## Current results on densities for crystals that contain tin

The table below lists the densities I have calculated so far for 14 crystals that contain tin, using PBEsol in VASP 6.6.1. Unlike the other columns, the mean atomic mass needs no calculation beyond the formula.

| crystal | mean atomic mass (u) | density (g/cm³) |
|---|---|---|
| Sn3TeSe4S (Cm) | 92.41 | 5.8 |
| CuPd2Sn (P4/mmm) | 98.77 | 10.9 |
| Ag3Pd3Sn2 (P-6m2) | 110.04 | 10.9 |
| SnBiSbTe4 (I-4m2) | 137.12 | 6.8 |
| CuAg2Sn (Pmn2_1) | 99.50 | 9.8 |
| Si5Sn3 (I-42m) | 62.07 | 5.3 |
| SiSnPb2Sb4 (I-4) | 131.03 | 7.9 |
| GeSn3Se4 (I4/mmm) | 93.08 | 6.2 |
| Ta6InSn (Pm-3) | 164.90 | 15.0 |
| SiGeSn2 (Pmm2) | 84.53 | 5.1 |
| VMoSn2O8 (Imm2) | 42.69 | 6.2 |
| Sn4TeSeS6 (C2) | 72.81 | 4.1 |
| Pt3Sn7 (Im-3m) | 141.62 | 10.6 |
| Cu2HgSnS4 (I-42m) | 71.83 | 5.7 |

I see a general tendency for a higher density to go with a higher mean atomic mass. I note an exception in CuPd2Sn compared with SnBiSbTe4: its density is higher (10.9 g/cm³ versus 6.8 g/cm³), while its mean atomic mass is lower (98.77 u versus 137.12 u). Density is the mean atomic mass divided by the volume per atom. The atoms of SnBiSbTe4 are heavier than those of CuPd2Sn, but its volume per atom is 33.59 Å³ against 15.08 Å³, and this is why SnBiSbTe4 ends up the less dense of the two. The same kind of exception appears for VMoSn2O8 and SiGeSn2. With 6.2 g/cm³, the density of VMoSn2O8 is higher than the 5.1 g/cm³ of SiGeSn2, yet the mean atomic mass of VMoSn2O8, 42.69 u, is lower than that of SiGeSn2, 84.53 u. The volume per atom explains why SiGeSn2 is less dense than VMoSn2O8 even with heavier atoms. For SiGeSn2 it is 27.60 Å³, for VMoSn2O8 only 11.38 Å³. Density is the mean atomic mass divided by this volume, so the larger volume of SiGeSn2 decides the comparison. Averaged over the 3 crystals that contain sulfur, the density is 5.2 g/cm³. For the rest it is 8.6 g/cm³. The density ranges from 4.1 g/cm³ for Sn4TeSeS6 to 15.0 g/cm³ for Ta6InSn.